We ran LDA calculations in GPAW 26.7.0 for 7 crystals of space group R-3m that contain carbon and report their Fermi velocity and mean nearest-neighbour distance in the following table. The column with the mean atomic mass needs no calculation, since the formula fixes it.

| crystal | mean atomic mass (u) | mean Fermi velocity (×10⁵ m/s) | mean nearest-neighbour distance (Å) |
|---|---|---|---|
| TaMoC2 | 75 | 5.984 | 2.1768 |
| YHfC2 | 73 | 6.058 | 2.3447 |
| HfWC2 | 97 | 6.277 | 2.1948 |
| TiWC2 | 64 | 6.139 | 2.1389 |
| ZrWC2 | 75 | 6.139 | 2.2000 |
| ZrC | 52 | 2.042 | 1.7933 |
| YNbC2 | 51 | 5.228 | 2.2788 |

In most cases, the crystal with the higher mean atomic mass also has the higher Fermi velocity. An example that does not fit is TaMoC2, whose mean atomic mass (75 u) is higher than that of TiWC2 (64 u), although its Fermi velocity (5.984 ×10⁵ m/s) is lower than that of TiWC2 (6.139 ×10⁵ m/s). ZrC and YNbC2 have nearly the same mean atomic mass (52 u and 51 u), but clearly different Fermi velocity: 2.042 ×10⁵ m/s against 5.228 ×10⁵ m/s. HfWC2 has the highest Fermi velocity in the table, 6.277 ×10⁵ m/s, and ZrC the lowest, 2.042 ×10⁵ m/s.